**Table of minimum direct gaps, crystals of space group Cm**

The table lists minimum direct gaps for 14 crystals of space group Cm, calculated with LAK in VASP. Structures were relaxed beforehand with PBEsol. The mass column is derived from the formula alone.

| crystal | mean atomic mass (u) | minimum direct gap (eV) |
|---|---|---|
| Mg6Cd2SeS7 | 42.1 | 3.27 |
| Y3AlGa2N6 | 43.1 | 2.67 |
| ScGaInN3 | 45.3 | 2.14 |
| Si5Ge5SnC | 52.9 | 0.71 |
| Si5Ge7 | 54.1 | 0.76 |
| Lu2AlGaO6 | 54.3 | 4.59 |
| Si2Sn | 58.3 | 0.48 |
| GaSb2N3 | 59.2 | 1.25 |
| Ge4Sn2Te3Se3 | 95.6 | 0.47 |
| K4AgAuBiSb | 99.0 | 1.53 |
| AlIn4Sb5 | 109.5 | 0.72 |
| GeSnTe2 | 111.6 | 0.26 |
| Tl2Ge2I3Br3 | 117.4 | 0.53 |
| BiSbTe2Se | 133.0 | 0.38 |

The table shows mean atomic mass falling as minimum direct gap rises. Crystals with a larger minimum direct gap mostly have a lower mean atomic mass. K4AgAuBiSb and Si5Ge5SnC go against this tendency. K4AgAuBiSb has the larger minimum direct gap (1.53 eV against 0.71 eV), yet its mean atomic mass is higher: 99.0 u against 52.9 u. Averaged over the 4 crystals that contain gallium, minimum direct gap is 2.66 eV. Over the remaining crystals it is 0.91 eV. Of all entries, Lu2AlGaO6 shows the largest minimum direct gap (4.59 eV) and GeSnTe2 the smallest (0.26 eV).